For 7 sheets that contain sulfur, band gap and ionisation energy were calculated with rev-vdW-DF2, using Quantum ESPRESSO 7.5. The results are tabulated below.

```
crystal          form  band gap (eV)  ionisation energy (eV)
Ga2SeS       2 layers           1.62                    5.88
SnPS3        2 layers           1.60                    5.91
Pb3SO6       2 layers           2.86                    6.69
ZrSnS4   single layer           0.23                    6.71
ZrS2         4 layers           0.93                    6.52
MoS2     single layer           1.74                    6.16
SnSO4        2 layers           3.86                    8.28
```

Band gap is largest for SnSO4, at 3.86 eV, and smallest for ZrSnS4, at 0.23 eV. Sorting by ionisation energy gives no recognisable pattern in band gap. The ionisation energy of Pb3SO6 and ZrSnS4 is almost equal, 6.69 eV and 6.71 eV. Their band gap differs clearly: 2.86 eV against 0.23 eV.